This table gives the gap between filled and empty levels and maximum atomic spin moment of 6 point defects in crystals that contain sodium, as obtained from MS2 calculations carried out in VASP 6.6.1. The geometries entering these calculations come from a prior relaxation with r2SCAN.

| crystal | crystal structure | defect | gap between filled and empty levels (eV) | max. spin moment of an atom (μB) |
|---|---|---|---|---|
| NaBeAs | P6_3/mmc | Fe-doped, cell of 24 atoms | 0.3 | 3.163 |
| NaLaW2O8 | I-4 | W vacancy (site 1 of 2), cell of 23 atoms | 1.1 | 0.429 |
| Na2SiO3 | Cmc2_1 | Si vacancy, cell of 35 atoms | 1.1 | 0.841 |
| Na2SO4 | Fddd | Pt-doped, cell of 28 atoms | 1.3 | 0.764 |
| Na4SeSO8 | F222 | Na interstitial, cell of 29 atoms | 1.3 | 0.289 |
| Na2PHO4 | P2_1 | Cl-doped, cell of 32 atoms | 1.3 | 0.262 |

Of all entries, Fe-doped NaBeAs shows the largest maximum atomic spin moment, at 3.163 μB, while Cl-doped Na2PHO4 shows the smallest maximum atomic spin moment, at 0.262 μB. In most cases, a larger gap between filled and empty levels goes together with a smaller maximum atomic spin moment. Pt-doped Na2SO4 is an exception to this trend: its gap between filled and empty levels is larger than that of the W vacancy in NaLaW2O8 (1.3 eV against 1.1 eV), yet its maximum atomic spin moment is larger (0.764 μB against 0.429 μB).